I ran LDA calculations in VASP 6.6.1 for 13 crystals that contain zirconium, and the table gives their band gaps. For the structures, I used the result of a relaxation with PBEsol done before these runs. I did not calculate the mean atomic mass. It comes directly from the chemical formula.

| crystal | structure | mean atomic mass (u) | band gap (eV) |
|---|---|---|---|
| ZrHfO4 | C2/m | 56 | 4.03 |
| ZrPtSi | half-Heusler | 105 | 1.40 |
| ZrTiO4 | P4/nbm | 34 | 2.90 |
| ZrWSi4 | F222 | 65 | 0.00 |
| ZrHfN | Cmmm | 95 | 0.00 |
| ZrPtSi2 | Pmn2_1 | 86 | 0.00 |
| ZrCdAu6Se6 | R3 | 133 | 0.39 |
| Zr2HfGeO8 | Amm2 | 47 | 2.52 |
| ZrTiSi4 | Amm2 | 42 | 0.00 |
| ZrHfS4 | I4_1/a | 66 | 0.83 |
| ZrC | rock salt | 52 | 0.00 |
| ZrSe2 | Pca2_1 | 83 | 0.44 |
| ZrAuSiAs | P4/nmm | 98 | 0.00 |

Across the table, the mean atomic mass and the band gap vary without a clear pattern between them. I split the table into the 3 crystals that contain oxygen and the others. The mean band gap is 3.15 eV in the first group and 0.31 eV in the second.